### Calculated ionisation energy, band gap, electron affinity and surface energy for films with (010) faces

For 10 films with (010) faces, the table gives the ionisation energy, band gap, electron affinity and surface energy calculated with PBEsol in SIESTA 5.4.2.

```
crystal	crystal structure	film	ionisation energy (eV)	band gap (eV)	electron affinity (eV)	surface energy (J/m²)
Sc3AlN4(010)	C2/m	4.6 Å	3.311	0.30	3.01	3.2
ScAlN2(010)	C2/m	7.6 Å	3.641	0.62	3.02	3.1
HfO2(010)	P2_12_12	10.3 Å	4.014	2.89	1.12	3.1
SiO2(010)	Pna2_1	10.6 Å	8.083	3.94	4.14	2.1
Y2Sc3N5(010)	Immm	4.7 Å	2.898	0.38	2.52	1.2
SiGeO4(010)	Cmmm	6.1 Å	8.007	2.42	5.59	1.0
Ga3AsP2(010)	Imm2	17.5 Å	5.038	0.84	4.19	0.9
Ta2O5(010)	Pmmn	13.0 Å	5.385	0.78	4.61	0.8
Na2In3AgS6(010)	C2/m	5.7 Å	3.822	0.55	3.27	0.7
GaAgSeS(010)	Cc	8.2 Å	5.697	1.62	4.08	0.4
```

Band gap and ionisation energy tend to rise together here: a higher ionisation energy mostly comes with a larger band gap. Compared with HfO2(010), Ta2O5(010) has the higher ionisation energy (5.385 eV against 4.014 eV), yet its band gap, at 0.78 eV against 2.89 eV, is smaller. Of all entries, SiO2(010) has the largest band gap, at 3.94 eV, and Sc3AlN4(010) the smallest, at 0.30 eV.